Calculations with r2SCAN in the unnamed code were carried out for 6 crystals of space group P-31m that contain carbon, and the resulting lattice parameter a and formation energy are tabulated below.

| crystal | a (Å) | formation energy (eV/atom) |
|---|---|---|
| V6CN2 | 4.9176 | −0.94 |
| Mo2C | 5.2167 | −0.15 |
| Ta6CN2 | 5.3260 | −0.92 |
| Nb6CN2 | 5.3411 | −0.91 |
| Mn2FeC6N6 | 5.9985 | −0.04 |
| Mn2FeP6C6 | 6.3669 | 0.61 |

The lattice parameter a and the formation energy are seen to rise together in most cases, so that crystals with a larger lattice parameter a tend to show a higher formation energy. Exceptions do occur. For Ta6CN2, a lattice parameter a of 5.3260 Å is found together with a formation energy of −0.92 eV/atom, and for Mo2C, a lattice parameter a of 5.2167 Å together with a formation energy of −0.15 eV/atom. Thus Ta6CN2 has the larger lattice parameter a, but its formation energy is lower.